The following table gives 11 hydrogen-doped crystals that contain oxygen together with their distance to the site's neighbours and maximum gap near the Fermi level, as obtained from PBEsol calculations run in VASP 6.6.1.

```
crystal     crystal structure                     defect  mean distance to neighbours (Å)  max. gap near the Fermi level (eV)
Mg2ZnO3                I4/mmm  H-doped, cell of 30 atoms                           2.1490                                 3.1
Ba3ZrSn2O9             P4/mmm  H-doped, cell of 30 atoms                           2.0890                                 1.8
MgZnO2                     Cm  H-doped, cell of 36 atoms                           2.0873                                 2.4
SrTiO3                 P4/mbm  H-doped, cell of 30 atoms                           2.0117                                 2.0
ZnO               zinc blende  H-doped, cell of 32 atoms                           2.0058                                 1.2
Nb2O5                    Pbam  H-doped, cell of 28 atoms                           2.0010                                 2.4
Ta2O5                    Cmmm  H-doped, cell of 28 atoms                           1.9666                                 2.3
YTaO4                    P2/c  H-doped, cell of 24 atoms                           1.8912                                 3.7
SiO2                    I-42d  H-doped, cell of 24 atoms                           1.7673                                 3.4
KBe2BO3F2                 R32  H-doped, cell of 36 atoms                           1.4524                                 5.0
MgCO3                    R-3c  H-doped, cell of 30 atoms                           1.1118                                 4.1
```

A larger distance to the site's neighbours and a smaller maximum gap near the Fermi level tend to go together in these crystals, even if not every crystal fits the pattern. Not every pair follows this pattern. Compare H-doped Mg2ZnO3 and H-doped ZnO: H-doped Mg2ZnO3 has the larger distance to the site's neighbours, 2.1490 Å to 2.0058 Å, and still its maximum gap near the Fermi level, 3.1 eV, is larger than the 1.2 eV of H-doped ZnO. Of all the crystals in the table, H-doped KBe2BO3F2 has the largest maximum gap near the Fermi level, at 5.0 eV, and H-doped ZnO the smallest maximum gap near the Fermi level, at 1.2 eV.